The formation energy, mean nearest-neighbour distance and density of 13 crystals that contain tellurium were calculated with PET-MAD-S 1.6, using UPET 0.3.1, and are given in the table. Mean atomic mass is not a calculated result. It follows from the formula.

```
crystal               mean atomic mass (u)  formation energy (eV/atom)  mean nearest-neighbour distance (Å)  density (g/cm³)
BeSnTeC (I2_12_12_1)                  66.8                      0.4117                                 2.15              5.8
SbTe3 (R3m)                          126.1                      0.0877                                 3.12              6.6
GeBi2Te2Se2 (I-4m2)                  129.1                     −0.1241                                 2.95              6.8
Hg2TeSe (P3m1)                       151.9                     −0.2194                                 2.73              7.7
HgCdTe2 (P-6m2)                      142.1                     −0.2536                                 2.82              6.8
SnPbTeSe (R3m)                       133.1                     −0.4677                                 3.09              7.1
Zn4HgTe5 (R3m)                       110.0                     −0.5052                                 2.66              6.1
Be3Cd4Te6Se (Cm)                      94.4                     −0.5351                                 2.53              5.5
Zn5PbTe5Se (P3m1)                    104.3                     −0.5460                                 2.64              5.8
Cd5Te4S (Imm2)                       110.5                     −0.6128                                 2.73              5.6
Cd2TeSe (Pmn2_1)                     107.8                     −0.6635                                 2.70              5.6
Zn3TeSeS (P3m1)                       72.5                     −0.7783                                 2.43              5.1
Mg3Cd3TeSe2S3 (P31m)                  66.0                     −1.1029                                 2.52              4.1
```

BeSnTeC has the highest formation energy at 0.4117 eV/atom. Mg3Cd3TeSe2S3 has the lowest formation energy at −1.1029 eV/atom. On the whole, formation energy follows density: the higher the density, the higher the formation energy, with exceptions. Compare SnPbTeSe and BeSnTeC. SnPbTeSe has a higher density (7.1 g/cm³ vs 5.8 g/cm³), but its formation energy is lower: −0.4677 eV/atom vs 0.4117 eV/atom. For the 3 crystals that contain sulfur, mean formation energy is −0.8313 eV/atom. For all others it is −0.2815 eV/atom.